The table below lists the maximum zone-centre phonon frequency without LO shift and lattice parameter a of 7 crystals of space group P6/mmm that contain copper, as I calculated them with MACE-MPA-0 in MACE.

| crystal | max. phonon at Γ, no LO shift (cm⁻¹) | a (Å) |
|---|---|---|
| CoCu2Ag | 310.35 | 5.215 |
| Cu2W | 273.96 | 4.166 |
| Cu2Mo | 239.94 | 4.213 |
| TiCu2 | 230.52 | 4.257 |
| TaCu2 | 229.55 | 4.229 |
| ThCu2 | 176.62 | 4.401 |
| LaCu2 | 170.94 | 4.360 |

Of the crystals listed, CoCu2Ag has the largest lattice parameter a (5.215 Å) and Cu2W the smallest lattice parameter a (4.166 Å). The maximum zone-centre phonon frequency without LO shift and the lattice parameter a do not appear to be related in any clear way here.